We look at 16 crystals that contain silicon in this table. The volume per atom and minimum direct gap were calculated with WC, using SIESTA.

| crystal | structure | volume per atom (Å³) | minimum direct gap (eV) |
|---|---|---|---|
| Si3N4 | Fd-3m | 8.380 | 3.242 |
| SiGeO4 | Cmmm | 8.773 | 2.521 |
| Si3SnO8 | C2/m | 8.954 | 2.892 |
| Mg2SiO4 | spinel | 9.518 | 4.720 |
| ZrTiSi2O8 | Immm | 9.766 | 1.241 |
| TiSiO4 | I-4m2 | 10.096 | 2.394 |
| ZrHf2SiO8 | Pmm2 | 10.534 | 1.631 |
| TiSiC2 | P3m1 | 11.683 | 1.063 |
| SiO2 | Ima2 | 17.276 | 6.795 |
| ZnCu2SiS4 | I-4 | 17.696 | 1.799 |
| Si3SnO8 | Fmm2 | 20.197 | 3.312 |
| ZrSi3O8 | R3m | 20.199 | 4.896 |
| TiSiO4 | P-3m1 | 20.451 | 3.282 |
| Si11Ge | P3m1 | 20.605 | 1.247 |
| SiGe | wurtzite | 21.618 | 0.422 |
| SnSiO4 | P-3m1 | 22.573 | 1.291 |

The volume per atom spans a range from 8.380 Å³ for Si3N4 to 22.573 Å³ for SnSiO4. There is no clear link between the minimum direct gap and the volume per atom here. Compare Si3N4 with TiSiO4 (P-3m1). The minimum direct gap is almost equal (3.242 eV and 3.282 eV). The volume per atom is not: 8.380 Å³ for Si3N4, 20.451 Å³ for TiSiO4 (P-3m1).